Calculations with rev-vdW-DF2 in Quantum ESPRESSO 7.5 provide the minimum direct gap and mean nearest-neighbour distance of the 12 crystals that contain oxygen gathered in the table below. Of the quantities in the table, only the mean atomic mass is not a calculated result, being given by the formula of each crystal.

```
crystal    structure  minimum direct gap (eV)  mean nearest-neighbour distance (Å)  mean atomic mass (u)
LiPO3            R3m                      3.3                               1.5665                 17.18
NaPO3            R3m                      3.0                               1.6616                 20.39
P2O3           Fd-3m                      4.1                               1.6726                 21.99
MoO3            Pnma                      2.6                               1.7694                 35.99
WMoO6           Amm2                      0.9                               1.8112                 46.97
PdGeO3          C2/m                      0.8                               1.8382                 45.41
NiO2           P-3m1                      1.0                               1.8768                 30.23
ZnSn2O3         P4mm                      1.6                               2.1279                 58.47
TiSO            P3m1                      0.6                               2.1311                 31.98
SnSO            P3m1                      0.2                               2.3068                 55.59
PbO      zinc blende                      0.6                               2.4381                111.60
Bi2TeO2          R3m                      0.4                               2.5750                115.51
```

The mean nearest-neighbour distances range from 1.5665 Å for LiPO3 up to 2.5750 Å for Bi2TeO2. The minimum direct gap broadly moves against the mean nearest-neighbour distance, so that crystals whose mean nearest-neighbour distance is larger tend to have a minimum direct gap that is smaller. A departure from this tendency is seen for ZnSn2O3 and WMoO6. Of the two, ZnSn2O3 has the larger mean nearest-neighbour distance, 2.1279 Å compared with 1.8112 Å, whereas its minimum direct gap, 1.6 eV, is larger than the 0.9 eV of WMoO6.